## Minimum direct gap and volume per atom of crystals of four elements

For 10 crystals of four elements, we calculated the minimum direct gap and volume per atom with MS2, using GPAW. The results are collected in the table below. Only the mean atomic mass is not a computed quantity here, as it is determined by the formula.

| crystal | structure | minimum direct gap (eV) | mean atomic mass (u) | volume per atom (Å³) |
|---|---|---|---|---|
| Be2InN2Cl | P-6m2 | 1.12 | 32.72 | 11.07 |
| Na2LiInP2 | P-4m2 | 0.96 | 38.28 | 20.35 |
| Al4Sb2AsP | I-42m | 1.09 | 57.17 | 25.26 |
| CaMgAsCl | Pmm2 | 0.15 | 43.69 | 24.37 |
| CaMgAsBr | Pmm2 | 1.71 | 54.80 | 32.69 |
| MgZnSeS | P3m1 | 2.22 | 50.18 | 22.75 |
| Zn5CdSe2S4 | P3m1 | 1.74 | 60.46 | 21.48 |
| AlCuNF | P3m1 | 1.55 | 30.88 | 11.78 |
| CaMgAsI | Pmm2 | 1.74 | 66.55 | 36.60 |
| AlGaAsP | Pmm2 | 1.78 | 50.65 | 21.75 |

The volume per atom and the mean atomic mass broadly rise together: a larger volume per atom usually goes with a higher mean atomic mass. An example that departs from the trend is CaMgAsCl. Its volume per atom of 24.37 Å³ lies above the 21.48 Å³ of Zn5CdSe2S4, yet its mean atomic mass is lower: 43.69 u against 60.46 u.